This table covers 15 crystals that contain indium. For each, it gives the band gap, formation energy and effective hole mass, calculated with PBE+D3(BJ) in CP2K.

| crystal | structure | band gap (eV) | formation energy (eV/atom) | hole mass (mₑ) |
|---|---|---|---|---|
| AlGa2InO6 | R3 | 2.418 | -2.06 | 1.700 |
| AlGaInP3 | Imm2 | 1.474 | -0.39 | 0.236 |
| Al3InN4 | P3m1 | 1.389 | -1.06 | 0.720 |
| Ga3InS4 | P3m1 | 1.210 | -0.67 | 0.358 |
| K2AlInTe4 | I-42m | 1.194 | -0.76 | 0.604 |
| Ga3InP4 | R3m | 0.974 | -0.37 | 0.217 |
| Al3GaIn4Se6S2 | P3m1 | 0.916 | -0.59 | 0.315 |
| Ga5InTe6 | Cm | 0.684 | -0.32 | 0.251 |
| LaInTe3 | P3m1 | 0.551 | -0.85 | 0.445 |
| AlGa3In4Se6S2 | P3m1 | 0.519 | -0.55 | 0.221 |
| AlInBAs3 | Cm | 0.360 | -0.06 | 0.124 |
| In6Se5S | Cm | 0.359 | -0.52 | 0.123 |
| GaIn3TeSe3 | P3m1 | 0.324 | -0.40 | 0.107 |
| GaIn5Se6 | Cm | 0.318 | -0.47 | 0.113 |
| GaIn3Se4 | Cm | 0.305 | -0.47 | 0.113 |

A trend links the two properties. When the effective hole mass is larger, the band gap is usually larger as well. An exception is LaInTe3. Its effective hole mass of 0.445 mₑ is larger than the 0.236 mₑ of AlGaInP3. Its band gap of 0.551 eV is smaller than the 1.474 eV of AlGaInP3. The effective hole mass ranges from 0.107 mₑ for GaIn3TeSe3 to 1.700 mₑ for AlGa2InO6.

Some of these crystals exist only on paper. The calculations do not show whether all of them can be made.